For this entry we calculated the elastic constant C12, Young's modulus and Debye temperature of 11 crystals that contain lead, using rev-vdW-DF2 as implemented in CP2K 2026.2.

| crystal | structure | C12 (GPa) | Young's modulus (GPa) | elastic Debye temperature (K) |
|---|---|---|---|---|
| LaPb3 | Cu3Au type | 39 | 48.79 | 143.04 |
| K2Pb2SbP | P3m1 | 14 | 30.99 | 157.70 |
| Ag2PbPI | P3m1 | 30 | 40.39 | 162.78 |
| PdPb | NiAs type | 69 | 62.26 | 167.69 |
| PtPb | NiAs type | 75 | 85.32 | 174.47 |
| PbTe | rock salt | 5 | 61.46 | 178.95 |
| Pb2TeSe | P4/mmm | 45 | 62.42 | 184.35 |
| IrPb | NiAs type | 81 | 104.87 | 192.02 |
| Pb2TeS | P4/mmm | 45 | 65.07 | 194.86 |
| Pd3Pb | Cu3Au type | 108 | 123.05 | 246.49 |
| Si3Ge5Pb2 | I-4m2 | 26 | 77.31 | 264.75 |

The highest Debye temperature belongs to Si3Ge5Pb2, with 264.75 K, and the lowest Debye temperature to LaPb3, with 143.04 K. Crystals with a higher Young's modulus tend to have a higher Debye temperature as well, though this is a tendency and not a strict rule. For PtPb and Pb2TeSe the rule breaks down. The Young's modulus is 85.32 GPa for PtPb and 62.42 GPa for Pb2TeSe, while the Debye temperature is 174.47 K for PtPb and 184.35 K for Pb2TeSe, so the Debye temperature of PtPb is lower.